## Mean nearest-neighbour distance and surface energy of films with (11-20) faces that contain nitrogen

The table lists the mean nearest-neighbour distance and surface energy of 15 films with (11-20) faces that contain nitrogen, as calculated with PET-OMAD-S in UPET 0.3.1.

```
crystal,crystal structure,film,mean nearest-neighbour distance (Å),surface energy (J/m²)
ZrHf3CN3(11-20),R3m,4.9 Å,2.186,3.225
ZrHfCN(11-20),R3m,6.5 Å,2.114,3.190
NbN(11-20),WC type,7.3 Å,2.125,2.859
TaNbN(11-20),P3m1,7.7 Å,2.080,2.779
BN(11-20),wurtzite,10.2 Å,1.510,2.490
TiNbCN(11-20),P3m1,7.4 Å,2.064,2.465
GaAlN2(11-20),P3m1,9.5 Å,1.864,2.076
Ga3AlN4(11-20),P3m1,4.8 Å,1.858,2.012
NbMoN2(11-20),P-6m2,4.4 Å,2.006,2.002
ZrMoN2(11-20),P-6m2,6.0 Å,2.081,1.848
Zr2SN2(11-20),P6_3/mmc,5.4 Å,2.156,1.570
AlBAsN(11-20),R3m,9.8 Å,1.738,1.154
Ga2PN(11-20),P3m1,5.3 Å,2.001,0.687
AlGaAsN(11-20),R3m,5.4 Å,2.007,0.558
Ga3As2N(11-20),P3m1,3.7 Å,2.135,0.265
```

The highest surface energy in the table is found for ZrHf3CN3(11-20) (3.225 J/m²), the lowest for Ga3As2N(11-20) (0.265 J/m²). No clear relation between mean nearest-neighbour distance and surface energy is seen in this table.

The 3 crystals that contain arsenic have a mean surface energy of 0.659 J/m², the others one of 2.267 J/m². Zr2SN2(11-20) and Ga3As2N(11-20) are almost alike in mean nearest-neighbour distance (2.156 Å, 2.135 Å) but clearly apart in surface energy (1.570 J/m², 0.265 J/m²).